The table below listed the density and volume per atom of 14 crystals of space group Immm, all calculated with PBEsol in GPAW.

| crystal | density (g/cm³) | volume per atom (Å³) |
|---|---|---|
| ZrNbB4 | 6.604 | 9.53 |
| CoRu2Si6 | 5.723 | 13.85 |
| HfV2C3 | 8.757 | 10.00 |
| Co2PdSi6 | 5.348 | 13.55 |
| Mg3Zn2O5 | 4.952 | 9.51 |
| Ca2ZnF6 | 3.900 | 12.28 |
| Ga4W | 9.007 | 17.06 |
| ZnSn2F6 | 5.183 | 14.84 |
| HfIn2N3 | 9.619 | 12.95 |
| Co2PtSi6 | 6.516 | 13.63 |
| Co2NiSi6 | 5.024 | 12.67 |
| Hf2TeN2 | 9.042 | 18.83 |
| Sc2MnS3 | 3.983 | 16.75 |
| Ba3Al2Sn2 | 4.819 | 34.62 |

Comparing the columns for density and volume per atom revealed no clear tendency in either direction. The density was computed as the mean atomic mass divided by the volume per atom. The factor 1.6605 converted the ratio from u per Å³ to g/cm³. In this set, the volume per atom ranged from 9.51 Å³ for Mg3Zn2O5 to 34.62 Å³ for Ba3Al2Sn2.